I calculated the substitution energy and distance to the site's neighbours of 11 lead-doped crystals with PBE, using Quantum ESPRESSO, and collect the results in the table below.

| crystal | crystal structure | defect | substitution energy (eV) | mean distance to neighbours (Å) |
|---|---|---|---|---|
| CaAlF5 | C2/c | Pb-doped, cell of 28 atoms | 7.09 | 2.24 |
| ScNiSb | half-Heusler | Pb-doped, cell of 24 atoms | 1.50 | 2.71 |
| AlOs2W | Heusler | Pb-doped, cell of 32 atoms | 4.69 | 2.76 |
| Al2GaInO6 | R3 | Pb-doped, cell of 40 atoms | 6.71 | 2.33 |
| GaIn2P3 | P3m1 | Pb-doped, cell of 24 atoms | 1.44 | 2.69 |
| GaIn2As2P | P3m1 | Pb-doped, cell of 24 atoms | 1.12 | 2.73 |
| Cd | hcp | Pb-doped, +2% biaxial strain in the (0001) plane, cell of 36 atoms | 0.03 | 3.26 |
| YAl2N3 | P-3m1 | Pb-doped, cell of 24 atoms | 6.03 | 2.28 |
| AlGaIn2O6 | R3 | Pb-doped, cell of 40 atoms | 6.41 | 2.31 |
| HfWN2 | P-6m2 | Pb-doped, cell of 36 atoms | 4.17 | 2.53 |
| AlInP2 | R3m | Pb-doped, cell of 28 atoms | 1.61 | 2.70 |

On the whole, the substitution energy falls as the distance to the site's neighbours rises: where the distance to the site's neighbours is larger, the substitution energy is mostly lower. I find a departure from this tendency in Pb-doped AlOs2W and Pb-doped GaIn2P3. The distance to the site's neighbours is 2.76 Å for Pb-doped AlOs2W and 2.69 Å for Pb-doped GaIn2P3, so it is larger for Pb-doped AlOs2W, yet the substitution energy of Pb-doped AlOs2W, 4.69 eV, is higher than the 1.44 eV of Pb-doped GaIn2P3. I also find the opposite behaviour for Pb-doped Al2GaInO6 and Pb-doped YAl2N3, where the larger distance to the site's neighbours belongs to Pb-doped Al2GaInO6 (2.33 Å, compared with 2.28 Å for Pb-doped YAl2N3) but the substitution energy of Pb-doped Al2GaInO6, 6.71 eV, is higher than the 6.03 eV obtained for Pb-doped YAl2N3.

All defects are neutral, and their energies refer to atoms exchanged with the pure elements.